# Films that contain caesium compared by density of states near the Fermi level and surface energy

We use Quantum ESPRESSO to calculate, with PBEsol, the density of states near the Fermi level and surface energy of 10 films that contain caesium. The table collects the results.

| crystal | crystal structure | film | DOS within 0.2 eV of the Fermi level (states/eV per atom) | surface energy (J/m²) |
|---|---|---|---|---|
| CsK(101) | P4/mmm | 11.7 Å | 0.934 | 0.093 |
| Cs2Rb(010) | Fmmm | 18.9 Å | 1.127 | 0.083 |
| CsZr2As2(100) | I4/mmm | 9.1 Å | 0.652 | 0.969 |
| CsSeO4(001) | I4_1/amd | 7.3 Å | 1.347 | 0.098 |
| CsZrBr3(10-10) | P6_3/mmc | 13.8 Å | 0.504 | 0.099 |
| Cs2WCl6(110) | Fm-3m | 3.6 Å | 1.737 | 0.134 |
| CsSi(001) | Cmcm | 9.7 Å | 0.657 | 0.365 |
| CsC8(10-10) | P6/mmm | 8.6 Å | 0.523 | 2.701 |
| Cs2TiPCl(11-20) | P-6m2 | 8.5 Å | 0.491 | -0.051 |
| CsRb3(110) | Fm-3m | 16.0 Å | 0.966 | 0.086 |

Cs2WCl6(110) has the highest density of states near the Fermi level in the table, 1.737 states/eV per atom, and Cs2TiPCl(11-20) has the lowest density of states near the Fermi level, 0.491 states/eV per atom. In this table, the surface energy and the density of states near the Fermi level show no clear relation.